### Maximum atomic spin moments of selected crystals of three elements

The table lists the maximum atomic spin moments of 6 crystals of three elements, calculated at the LDA level with Elk 10.4.9. The geometries used here were obtained from an earlier relaxation with PBE. The mean atomic mass is not a computed quantity but follows directly from the chemical formula.

| crystal | max. spin moment of an atom (μB) | mean atomic mass (u) |
|---|---|---|
| CrRuN2 (P3m1) | 1.6 | 45 |
| CaCoO2 (P4/mmm) | 1.7 | 33 |
| BaCr2As2 (I4/mmm) | 2.1 | 78 |
| CaMn2Sb2 (P-3m1) | 3.7 | 79 |
| MnCrSe2 (P-3m1) | 3.8 | 66 |
| EuPd2As2 (P4/mmm) | 6.7 | 103 |

The maximum atomic spin moment ranges from 1.6 μB for CrRuN2 to 6.7 μB for EuPd2As2. A larger maximum atomic spin moment is, for the most part, accompanied by a higher mean atomic mass. A counterexample is given by CaCoO2 and CrRuN2. With a maximum atomic spin moment of 1.7 μB, CaCoO2 exceeds CrRuN2 (1.6 μB) in this respect, but its mean atomic mass, 33 u, is lower than the 45 u found for CrRuN2.